**Table of maximum atomic spin moment and work function for films that contain cobalt**

The table lists the maximum atomic spin moment and work function of 8 films that contain cobalt. All values were calculated with optB88-vdW in SIESTA.

| crystal | crystal structure | film | max. spin moment of an atom (μB) | work function (eV) |
|---|---|---|---|---|
| Co10B3C2(101) | – | 8 Å, C at the surface | 1.119 | 4.54 |
| Co10B3P2(101) | – | 8 Å, P at the surface | 1.111 | 4.87 |
| TiCoCu(001) | – | 9 Å, Co at the surface | 0.622 | 4.11 |
| Co3W2Si4(111) | – | 9 Å, W at the surface | 0.379 | 3.96 |
| CoNiCu(110) | Imm2 | 10.1 Å | 1.705 | 5.06 |
| Co2B(101) | – | 8 Å, B at the surface | 1.167 | 4.72 |
| CoNi(10-10) | R-3m | 4.9 Å | 1.879 | 4.45 |
| Fe2Co3Si4(111) | – | 9 Å, Fe at the surface | 2.812 | 3.71 |

The largest maximum atomic spin moment belongs to Fe2Co3Si4(111), at 2.812 μB. The smallest maximum atomic spin moment belongs to Co3W2Si4(111), at 0.379 μB. In this table the work function and the maximum atomic spin moment show no clear relation.